**Formation energy and density across crystals of space group Im-3m**

Here are 9 crystals of space group Im-3m, each with its formation energy and density. The numbers come from calculations with LDA, run in VASP.

```
crystal      formation energy (eV/atom)  density (g/cm³)
Na4Ta3NbO12                      −2.938            6.325
Re3MoO12                         −2.035            6.641
MoTe3O12                         −1.369            5.244
Al7Pt3                           −0.798            7.857
Ga7Pt3                           −0.542           10.830
In7Pt3                           −0.459           11.194
Ta3Mo5                           −0.162           13.391
RuMo7                             0.074           10.786
Co7Ru                             0.250            9.980
```

Of all the crystals here, Co7Ru has the highest formation energy, at 0.250 eV/atom. Na4Ta3NbO12 has the lowest, at −2.938 eV/atom. The formation energy and the density mostly move together. A higher formation energy usually comes with a higher density.

Co7Ru and In7Pt3 go against this tendency. Co7Ru has the higher formation energy, 0.250 eV/atom against −0.459 eV/atom. Yet its density is lower, 9.980 g/cm³ against 11.194 g/cm³. On average, the formation energy is −2.114 eV/atom for the 3 crystals that contain oxygen. For the rest, it is −0.273 eV/atom. In Al7Pt3 −0.798 eV/atom, Ga7Pt3 −0.542 eV/atom, In7Pt3 −0.459 eV/atom, a single element moves down its group. The formation energy climbs steadily along the way. A known trait of LDA is slightly too small volumes. The densities it gives are correspondingly a bit too high.